Band gaps in crystals of space group P3m1 that contain sulfur

This table reports calculated band gaps for 6 crystals of space group P3m1 that contain sulfur. The calculations used WC in Quantum ESPRESSO 7.5. The calculations used structures previously relaxed with PBE. The mean atomic mass is not a result of the calculations but follows directly from the chemical formula.

| crystal | mean atomic mass (u) | band gap (eV) |
|---|---|---|
| MnHgS2 | 80 | 0.000 |
| ZnHgS2 | 83 | 0.231 |
| MgHgS2 | 72 | 0.639 |
| Sc2CS | 33 | 1.247 |
| MgZn3Se2S2 | 55 | 1.278 |
| Mg2TeS | 52 | 1.394 |

A higher mean atomic mass generally goes with a smaller band gap in this set. ZnHgS2 and MnHgS2 run counter to this trend. The mean atomic mass is 83 u for ZnHgS2 and 80 u for MnHgS2, whereas the band gap is 0.231 eV and 0.000 eV, so that the band gap of ZnHgS2 is larger despite its higher mean atomic mass.

The smallest band gap in the table is that of MnHgS2 (0.000 eV), and the largest band gap is that of Mg2TeS (1.394 eV). Separating the 3 crystals that contain mercury from the others gives mean band gap values of 0.290 eV and 1.306 eV, respectively.